**Computed values of bulk modulus, Debye temperature, elastic constant C11 and shear modulus for crystals with the rock-salt structure**

The table below lists the bulk modulus, Debye temperature, elastic constant C11 and shear modulus of 6 crystals with the rock-salt structure, as I calculated them with vdW-DF2 in SIESTA.

| crystal | bulk modulus (GPa) | elastic Debye temperature (K) | C11 (GPa) | shear modulus (GPa) |
|---|---|---|---|---|
| NaCl | 29.61 | 340.9 | 62 | 18.1 |
| CsCl | 22.72 | 171.1 | 53 | 10.7 |
| RbCl | 23.14 | 208.1 | 54 | 11.9 |
| AlN | 209.51 | 1083.8 | 326 | 179.5 |
| ScN | 176.47 | 840.8 | 332 | 139.8 |
| KCl | 22.93 | 259.5 | 54 | 12.0 |

In this table the highest Debye temperature belongs to AlN, with 1083.8 K, and the lowest Debye temperature to CsCl, with 171.1 K. In this table the shear modulus follows the Debye temperature without exception, crystal by crystal.